### Calculated density and lattice parameter a for crystals of space group Pa-3 that contain arsenic

We ran PET-OMat-S calculations in UPET for 9 crystals of space group Pa-3 that contain arsenic. The table shows the resulting density and lattice parameter a. The column for mean atomic mass comes from the formula alone.

```
crystal  density (g/cm³)  mean atomic mass (u)  a (Å)
CoAs2              7.293                 69.59  5.750
NiAs2              7.140                 69.51  5.789
PtAs2             10.282                114.97  6.063
PdAs2              7.593                 85.42  6.075
MoAs2              6.528                 81.93  6.300
NbAs2              6.056                 80.92  6.433
AlAs               3.910                 50.95  7.022
GaAs               5.474                 72.32  7.054
InAs               5.844                 94.87  7.556
```

On the whole, the lattice parameter a is smaller in crystals whose density is higher. The tendency does not hold for PtAs2 compared with CoAs2. PtAs2 has the higher density, 10.282 g/cm³ against 7.293 g/cm³. Its lattice parameter a of 6.063 Å is still larger than the 5.750 Å of CoAs2. The lattice parameter a goes up and down along NiAs2 5.789 Å, PdAs2 6.075 Å, PtAs2 6.063 Å. The lattice parameter a ranges from 5.750 Å for CoAs2 to 7.556 Å for InAs.